The density and band gap of 20 crystals that contain indium are listed below. They were computed with VASP, using r2SCAN.

| crystal | structure | density (g/cm³) | band gap (eV) |
|---|---|---|---|
| TaInO4 | P2/c | 8.19 | 4.2 |
| AlInP2 | I-42d | 3.70 | 2.0 |
| Sc4AlGaIn2N8 | Fmm2 | 5.73 | 1.8 |
| Ga5InN6 | R3 | 6.27 | 1.7 |
| Al2GaInP4 | P3m1 | 3.47 | 1.5 |
| ScAlIn2N4 | P2/m | 6.56 | 1.4 |
| ZnIn2TeSe3 | Cm | 5.33 | 1.1 |
| AlIn2N3 | Cc | 6.06 | 1.1 |
| AlIn3N4 | Pm-3m | 7.55 | 1.1 |
| InTlS2 | P6_3/mmc | 6.58 | 0.7 |
| ScIn3N4 | Pm-3m | 7.45 | 0.6 |
| AlIn2PN4 | Pm | 5.14 | 0.0 |
| In2Bi | P6/mmm | 8.37 | 0.0 |
| Al3In | I4/mmm | 4.41 | 0.0 |
| SrVInO4 | I4mm | 5.73 | 0.0 |
| Ga2In3Sb4As | R3m | 5.55 | 0.0 |
| InCuTe2 | R3m | 5.95 | 0.0 |
| In3Cu | P3m1 | 7.60 | 0.0 |
| In3Ag3PbSb | Pm | 8.42 | 0.0 |
| MgTiIn2O6 | P4/mmm | 5.81 | 0.0 |

At the top of the range in density stands In3Ag3PbSb, with 8.42 g/cm³. At the bottom stands Al2GaInP4, with 3.47 g/cm³. The band gap does not follow the density in any clear way in this table. The mean density is 4.10 g/cm³ for the 3 crystals that contain phosphorus. It is 6.56 g/cm³ for the remaining crystals. For Sc4AlGaIn2N8 and MgTiIn2O6, the density is nearly the same, 5.73 g/cm³ against 5.81 g/cm³. The band gap differs clearly, 1.8 eV against 0.0 eV.